The minimum direct gap, effective electron mass and effective hole mass of crystals that contain oxygen

Using CP2K 2026.2 and PBE+D3(BJ), I worked out the minimum direct gap, effective electron mass and effective hole mass of 14 crystals that contain oxygen. The results are gathered in the table. The structures themselves come from an earlier relaxation with PBE. The mean atomic mass is not a result of the calculations. I read it off the formula.

```
crystal     structure  minimum direct gap (eV)  mean atomic mass (u)  electron mass (mₑ)  hole mass (mₑ)
Zn3GaInO6         R3m                      0.9                    43                 0.2           0.896
Li7AgO4          R-3m                      2.6                    18                 0.8           2.081
MgZn2Cd3O6         Cm                      0.4                    49                 0.1           0.301
MgZn5O6          P31m                      1.1                    37                 0.2           0.564
Li2GeTeO6          R3                      1.8                    31                 0.5           2.055
SrSn2PbO6        Amm2                      1.9                    63                 0.5           1.100
LuGa3O6            Cm                      2.1                    48                 0.3           0.972
SiGe2SnO8        Pmmm                      1.3                    35                 0.2           1.452
MgZn4CdO6          Cm                      0.7                    41                 0.2           0.475
ZnCdSn2O6          R3                      1.2                    51                 0.2           2.707
AlInO3            R3c                      2.3                    38                 0.3           2.635
Mg4SiSnO8       F-43m                      3.2                    27                 0.3           3.122
Si2SnCO8           C2                      2.9                    26                 0.7           3.279
Cu7AgO4          R-3m                      0.3                    51                 1.1           0.610
```

If I sort the table by effective hole mass, Si2SnCO8 comes out on top at 3.279 mₑ and MgZn2Cd3O6 at the bottom at 0.301 mₑ. I see a general tendency for the effective hole mass to be larger when the minimum direct gap is larger. It is a tendency, not a law. The tendency does not hold for LuGa3O6 compared with ZnCdSn2O6. Although the minimum direct gap of LuGa3O6 is larger (2.1 eV against 1.2 eV), its effective hole mass, 0.972 mₑ, is smaller than the 2.707 mₑ of ZnCdSn2O6. On average, the effective hole mass is 2.618 mₑ for the 3 crystals that contain silicon and 1.309 mₑ for the rest.